The table lists the Young's modulus, maximum zone-centre phonon frequency without LO shift and minimum optical phonon frequency of 13 crystals of space group P-62m, calculated with MACE-MPA-0 in MACE.

| crystal | Young's modulus (GPa) | max. phonon at Γ, no LO shift (cm⁻¹) | min. optical phonon at Γ (cm⁻¹) |
|---|---|---|---|
| InAg5 | 60.6 | 138.9 | 57.11 |
| CaCd5O6 | 67.8 | 408.6 | 65.98 |
| ThZnIr | 105.5 | 156.4 | 66.45 |
| Al2Pd | 114.2 | 358.7 | 59.86 |
| AlNi6Sn2 | 123.9 | 347.2 | 71.79 |
| Zr3Al3Cu2Rh | 137.6 | 294.2 | 106.29 |
| ScAgSi | 154.5 | 299.0 | 89.11 |
| ScPdSi | 168.3 | 323.1 | 98.07 |
| Ni6SiGe2 | 172.6 | 365.9 | 100.17 |
| TiPdSi | 178.7 | 346.4 | 104.24 |
| Ni6Si2Ge | 201.1 | 371.2 | 127.63 |
| TiTaGe | 250.2 | 313.5 | 93.06 |
| TaNb5N6 | 462.0 | 596.6 | 163.72 |

Compared pair by pair, the crystal whose Young's modulus is higher usually has the higher minimum optical phonon frequency too. The tendency does not hold for TiTaGe and Zr3Al3Cu2Rh. Although TiTaGe has a higher Young's modulus (250.2 GPa against 137.6 GPa), its minimum optical phonon frequency of 93.06 cm⁻¹ is lower than the 106.29 cm⁻¹ of Zr3Al3Cu2Rh. The minimum optical phonon frequency ranges from 57.11 cm⁻¹ for InAg5 to 163.72 cm⁻¹ for TaNb5N6.